For 8 crystals that contain lead, we calculated the minimum optical phonon frequency and formation energy with PBE, using VASP. The results are collected in the table that follows.

```json
[
  {"crystal": "Sr2TiPbO6", "structure": "Amm2", "min. optical phonon at Γ (cm⁻¹)": 54, "formation energy (eV/atom)": -2.3651},
  {"crystal": "Si3Pb2C5", "structure": "C2", "min. optical phonon at Γ (cm⁻¹)": 116, "formation energy (eV/atom)": 0.4858},
  {"crystal": "TaPbSe2", "structure": "P-6m2", "min. optical phonon at Γ (cm⁻¹)": 20, "formation energy (eV/atom)": -0.6560},
  {"crystal": "Ba2ZrPbO6", "structure": "Fm-3m", "min. optical phonon at Γ (cm⁻¹)": -85, "formation energy (eV/atom)": -2.4950},
  {"crystal": "Si14GePb", "structure": "P-42m", "min. optical phonon at Γ (cm⁻¹)": 67, "formation energy (eV/atom)": 0.0936},
  {"crystal": "SiGe2Pb", "structure": "P-4m2", "min. optical phonon at Γ (cm⁻¹)": 54, "formation energy (eV/atom)": 0.2202},
  {"crystal": "TaPb2BiO6", "structure": "Fm-3m", "min. optical phonon at Γ (cm⁻¹)": -208, "formation energy (eV/atom)": -1.6410},
  {"crystal": "SrHfTiPbO6", "structure": "F-43m", "min. optical phonon at Γ (cm⁻¹)": -120, "formation energy (eV/atom)": -2.8481}
]
```

The highest formation energy belongs to Si3Pb2C5 (0.4858 eV/atom), while SrHfTiPbO6 has the lowest (-2.8481 eV/atom). The minimum optical phonon frequency and the formation energy are broadly linked, in that crystals with a higher minimum optical phonon frequency mostly show a higher formation energy. One exception is Ba2ZrPbO6. Its minimum optical phonon frequency of -85 cm⁻¹ is higher than the -208 cm⁻¹ of TaPb2BiO6, but its formation energy, at -2.4950 eV/atom, is lower than that of TaPb2BiO6, at -1.6410 eV/atom. Of the crystals in the table, 4 contain oxygen. Their mean formation energy is -2.3373 eV/atom, against 0.0359 eV/atom for the others. Phonon frequencies are normally positive. When the table shows a negative one, it stands for an imaginary frequency, a sign that the crystal is not stable as built here.